The table below lists the density of states near the Fermi level and work function of 10 films with (11-20) faces, calculated with PBE in CP2K 2026.2. Structural relaxation preceded the calculations and was carried out with PBEsol.

| crystal | crystal structure | film | DOS within 0.2 eV of the Fermi level (states/eV per atom) | work function (eV) |
|---|---|---|---|---|
| ZrTiN2(11-20) | P-6m2 | 6.1 Å | 0.566 | 3.40 |
| HfNbCN(11-20) | R3m | 7.9 Å | 0.409 | 3.45 |
| TiNbC2(11-20) | R-3m | 7.7 Å | 0.349 | 3.81 |
| ScTaC2(11-20) | R-3m | 4.8 Å | 0.474 | 3.93 |
| Nb2CS(11-20) | P6_3/mmc | 6.5 Å | 0.791 | 4.08 |
| VGaC2(11-20) | P3m1 | 6.7 Å | 0.480 | 4.14 |
| CoPdO2(11-20) | R-3m | 8.4 Å | 0.459 | 4.40 |
| Ti3Ni2(11-20) | – | 7 Å, Ni at the surface | 0.988 | 4.52 |
| CoNiMoSi3(11-20) | R3m | 7.5 Å | 0.622 | 4.56 |
| LiOsO3(11-20) | R-3c | 7.6 Å | 0.371 | 5.31 |

No clear relation between the work function and the density of states near the Fermi level is apparent in this table.